# Computed formation energy, density and volume per atom of selected crystals that contain aluminium

Below are the formation energy, density and volume per atom of 20 crystals that contain aluminium. They were calculated, not measured. The method was PBE, and the program was CP2K.

| crystal | structure | formation energy (eV/atom) | density (g/cm³) | volume per atom (Å³) |
|---|---|---|---|---|
| AlBiO3 | R3m | −2.05 | 8.21 | 11.5 |
| Al5NiAg2 | Pmm2 | −0.09 | 5.39 | 15.8 |
| NbAlPb2O6 | P4/mmm | −2.11 | 8.25 | 12.7 |
| TaAlO4 | P2/c | −2.95 | 7.35 | 10.2 |
| TaAl | CsCl type | 0.08 | 10.32 | 16.7 |
| Sc3Al2N5 | I4/mmm | −1.63 | 4.12 | 10.4 |
| AlGaIn2As4 | P3m1 | −0.30 | 4.85 | 26.8 |
| Al3Cu2Ru | Fmm2 | −0.19 | 6.08 | 14.1 |
| Al2Ga3Sb4As | Cm | −0.20 | 4.74 | 28.9 |
| AlCo2Si2 | P-3m1 | −0.48 | 5.42 | 12.3 |
| BaZrAl2O6 | R32 | −2.85 | 5.58 | 11.3 |
| TiAl2Co3 | P-3m1 | −0.59 | 6.42 | 12.0 |
| AlIn4Sb2As3 | Cm | −0.22 | 5.09 | 31.1 |
| Al4CuPt | Cmmm | −0.33 | 5.91 | 17.2 |
| Y2ScAlO6 | P-6m2 | −3.39 | 4.45 | 12.9 |
| Al4P2S3 | P-6m2 | −0.51 | 2.57 | 19.1 |
| Al3Ir | P6_3/mmc | −0.65 | 7.30 | 15.5 |
| AlGa5P6 | Cm | −0.49 | 3.70 | 21.0 |
| Ti3NbAl4 | P4/mmm | −0.40 | 4.37 | 16.4 |
| Al2GaIn4As7 | C2 | −0.32 | 4.86 | 27.0 |

No crystal in the table exceeds the formation energy of TaAl, which is 0.08 eV/atom. None falls below that of Y2ScAlO6, which is −3.39 eV/atom. Where the formation energy is higher, the volume per atom is mostly larger too. Al3Cu2Ru does not fit this pattern when set beside AlGa5P6. Its formation energy is higher, −0.19 eV/atom against −0.49 eV/atom. Its volume per atom is smaller, 14.1 Å³ against 21.0 Å³. A further counterexample is Al5NiAg2 compared with Al2GaIn4As7. The formation energy of Al5NiAg2 is −0.09 eV/atom. The formation energy of Al2GaIn4As7 is −0.32 eV/atom. Even so, the volume per atom of Al5NiAg2 is smaller: 15.8 Å³ for Al5NiAg2 against 27.0 Å³ for Al2GaIn4As7. Split the table into the 5 crystals that contain oxygen and the others. The mean formation energy is −2.67 eV/atom in the first group. It is −0.42 eV/atom in the second.